**Results for films that contain sulfur: electron affinity, ionisation energy and band gap**

In this experiment the electron affinity, ionisation energy and band gap of 14 films that contain sulfur were computed with WC, and Quantum ESPRESSO 7.5 was used for all runs. The table collects the results. Lattice and atomic positions were taken from an earlier relaxation carried out with PBEsol.

```
crystal	crystal structure	film	electron affinity (eV)	ionisation energy (eV)	band gap (eV)
Pb3C3S2O7(010)	–	8 Å, S at the surface	3.41	5.617	2.2
CdZnS2(11-20)	P3m1	7.9 Å	3.96	6.117	2.2
Zn4TeSe2S(11-20)	P3m1	10.0 Å	3.69	5.343	1.6
Pb2SeS(11-20)	R-3m	8.5 Å	3.49	4.632	1.1
BaZrS3(11-20)	P3m1	8.9 Å	2.76	4.382	1.6
MgCdS2(11-20)	–	8 Å, S at the surface	3.92	6.279	2.4
Ge2SnSe2S(11-20)	P3m1	7.9 Å	4.02	4.816	0.8
YCuSO(11-20)	R3m	5.7 Å	2.39	3.857	1.5
Zn3Te2S(10-10)	–	11 Å, S at the surface	4.08	5.412	1.3
Au2S3(010)	Fdd2	10.6 Å	4.89	5.203	0.3
Pb2TeS(010)	–	8 Å, S at the surface	4.26	4.787	0.5
MgCdTeS(11-20)	–	8 Å, Te at the surface	3.72	5.045	1.3
SnS(010)	Pnma	8.0 Å	4.07	5.134	1.1
Hg5Se4S(11-20)	R3m	6.5 Å	4.62	5.295	0.7
```

As a rule, where the band gap is larger, the electron affinity is smaller. MgCdS2(11-20) and YCuSO(11-20) go against this tendency: MgCdS2(11-20) has the larger band gap (2.4 eV against 1.5 eV), yet its electron affinity is larger, 3.92 eV against 2.39 eV. The 3 crystals that contain cadmium have a mean band gap of 2.0 eV, the others one of 1.2 eV. No crystal here exceeds MgCdS2(11-20) in band gap, which reaches 2.4 eV, and none falls below Au2S3(010), which comes to 0.3 eV.